### Calculated density, minimum direct gap and volume per atom of crystals of three elements

Here we look at 15 crystals of three elements. For each one, the density, minimum direct gap and volume per atom were calculated with r2SCAN, using VASP.

| crystal | structure | density (g/cm³) | minimum direct gap (eV) | volume per atom (Å³) |
|---|---|---|---|---|
| AlB3P4 | P-43m | 2.755 | 1.25 | 13.81 |
| BaNa2S2 | P-3m1 | 3.047 | 3.62 | 26.97 |
| Na3VSe4 | I-43m | 3.666 | 0.88 | 24.67 |
| AlInP2 | I-42d | 3.699 | 1.99 | 22.87 |
| YClO | P4/nmm | 4.598 | 5.61 | 16.90 |
| Zr3Ge3N8 | R3 | 5.594 | 2.70 | 12.80 |
| SrCeO3 | P3m1 | 5.959 | 2.24 | 15.37 |
| Ga2HgTe4 | I-4 | 6.167 | 1.09 | 32.71 |
| ScInN2 | P4/nmm | 6.448 | 1.02 | 12.09 |
| SrHgO2 | R-3m | 6.514 | 3.29 | 20.41 |
| Hf3Si3N8 | P31c | 6.545 | 2.98 | 13.26 |
| LuTlS2 | R-3m | 7.341 | 2.93 | 25.08 |
| LuTaO4 | Cmmm | 9.192 | 3.16 | 12.64 |
| WBi2O6 | Cmce | 9.504 | 1.21 | 13.55 |
| Hf3SnO8 | P-43m | 9.919 | 4.74 | 10.91 |

If you compare the density with the minimum direct gap, you will not find any clear pattern here. Although ScInN2 and Hf3Si3N8 are almost level in density (6.448 g/cm³ against 6.545 g/cm³), the minimum direct gap of ScInN2 is 1.02 eV and that of Hf3Si3N8 is 2.98 eV.

Among the crystals in the table, 6 contain oxygen. Their mean minimum direct gap is 3.38 eV, whereas the mean for the others is 2.05 eV. Of the crystals in the table, YClO has the largest minimum direct gap, at 5.61 eV, and Na3VSe4 has the smallest, at 0.88 eV.